Maximum atomic spin moment and work function for films that contain silicon

For 11 films that contain silicon, the table lists maximum atomic spin moment and work function as calculated at the PBEsol level in the unnamed plane-wave code.

```
crystal             crystal structure                     film  max. spin moment of an atom (μB)  work function (eV)
Co2Si(100)                       Pnma                    4.8 Å                             1.411                4.69
TiNi2Si3(111)                       –  12 Å, Ti at the surface                             0.121                3.37
Mn5Al3Co10Si2(110)                  –  10 Å, Si at the surface                             3.320                4.81
Mn2FeCoPd2Si2(110)                  –   8 Å, Co at the surface                             3.691                4.77
MnCo2Si(110)                  Heusler                    5.9 Å                             3.206                4.85
ThFe2SiC(100)                    Cmcm                    5.8 Å                             0.833                4.09
YMnSi(100)                     P4/nmm                    7.8 Å                             2.097                3.46
Fe2Si(11-20)                    P-3m1                    5.8 Å                             2.497                4.95
MnFeCoSi(110)                       –   8 Å, Fe at the surface                             2.848                4.83
Hf3TiTa2Si4(100)                    –  14 Å, Ti at the surface                             0.100                4.19
TaFe2MoSi4(001)                     –   9 Å, Ta at the surface                             0.901                3.64
```

The work function is largest for Fe2Si(11-20) and smallest for TiNi2Si3(111). Where the work function is larger, the maximum atomic spin moment tends to be larger too. The tendency does not hold for Fe2Si(11-20) and Mn2FeCoPd2Si2(110). Although Fe2Si(11-20) has the larger work function, 4.95 eV compared with 4.77 eV, its maximum atomic spin moment of 2.497 μB is smaller than the 3.691 μB of Mn2FeCoPd2Si2(110). Taking only the 5 crystals that contain cobalt, the mean work function is 4.79 eV, compared with 3.95 eV for all other entries.